Computed density, formation energy, mean nearest-neighbour distance and degree of spin polarisation near the Fermi level of crystals that contain platinum

Here we have 15 crystals that contain platinum. Their density, formation energy, mean nearest-neighbour distance and degree of spin polarisation near the Fermi level were computed with PBEsol, using VASP.

```
crystal             density (g/cm³)  formation energy (eV/atom)  mean nearest-neighbour distance (Å)  degree of spin polarisation (%)
MnFe2Pt (I4/mmm)               11.8                       0.014                                 2.53                                5
FeNi3PtRu3 (P-4m2)             12.4                       0.064                                 2.53                                6
GaFe2Pt (F-43m)                12.2                      -0.259                                 2.56                               14
MnFe2Co5Pt2 (P4mm)             12.0                       0.000                                 2.44                               17
MnFe3NiPt3 (P2/m)              13.8                      -0.154                                 2.56                               28
Co3PtRh (R3m)                  12.9                       0.075                                 2.49                               31
MnFe2Ni2Pt3 (Cmmm)             14.1                      -0.138                                 2.59                               33
Fe4Ni5Pt (P2/m)                10.5                      -0.054                                 2.46                               48
GaCo2Pt2Ge (P-6m2)             13.4                      -0.221                                 2.49                               49
Mn2Zn4FePt (Pmmm)               9.9                      -0.079                                 2.61                               51
Co2Pt2GePb (P-6m2)             14.2                       0.187                                 2.52                               52
FeNi5Pt2 (P4/mmm)              13.0                      -0.111                                 2.55                               56
Co5CuPt2 (P3m1)                13.0                       0.054                                 2.49                               61
CoNiPt (I4mm)                  14.3                      -0.039                                 2.49                               66
Fe4Co3Pt (Im-3m)               10.5                       0.019                                 2.48                               72
```

The degree of spin polarisation near the Fermi level runs from 5 % for MnFe2Pt up to 72 % for Fe4Co3Pt. The degree of spin polarisation near the Fermi level and the mean nearest-neighbour distance appear to vary independently across this table. Averaged over the 7 crystals that contain cobalt, the degree of spin polarisation near the Fermi level is 50 %, compared with 30 % for the rest. Calculations of this kind don't tell us whether all of these crystals can be made. Some of them exist only on paper.